The table lists heat capacity at 300 K, Debye temperature and bulk modulus for 16 crystals of space group I-4m2. All values were calculated with PET-OMAD-S in UPET.

| crystal | isobaric heat capacity at 300 K (J/(K·mol of atoms)) | elastic Debye temperature (K) | bulk modulus (GPa) |
|---|---|---|---|
| Cd3Te2S | 24 | 168 | 44.55 |
| CdHg2S3 | 23 | 172 | 59.22 |
| BeCd2Te2S | 23 | 218 | 51.33 |
| GaIn2Sb2P | 24 | 230 | 50.09 |
| In3SbP2 | 23 | 232 | 54.29 |
| Zn2CdSe3 | 24 | 234 | 57.54 |
| Zn2CdSe2S | 24 | 253 | 62.32 |
| Ga2InAs3 | 24 | 271 | 59.64 |
| Al2GaSb2As | 23 | 283 | 54.34 |
| In3P2N | 22 | 304 | 81.53 |
| HfNiRuSi2 | 22 | 419 | 189.55 |
| TiNiRuSi2 | 22 | 433 | 181.17 |
| ScAl2N3 | 17 | 678 | 175.11 |
| Al3PN2 | 18 | 678 | 143.73 |
| TiSi2C3 | 16 | 700 | 192.71 |
| Al2GaN3 | 16 | 759 | 190.29 |

- TiSi2C3 has the highest bulk modulus in the table, at 192.71 GPa. Cd3Te2S has the lowest, at 44.55 GPa.
- The Debye temperature and the bulk modulus tend to rise together.
- The tendency does not hold for In3SbP2 and CdHg2S3. In3SbP2 has a higher Debye temperature (232 K vs. 172 K). Its bulk modulus is nonetheless lower (54.29 GPa vs. 59.22 GPa).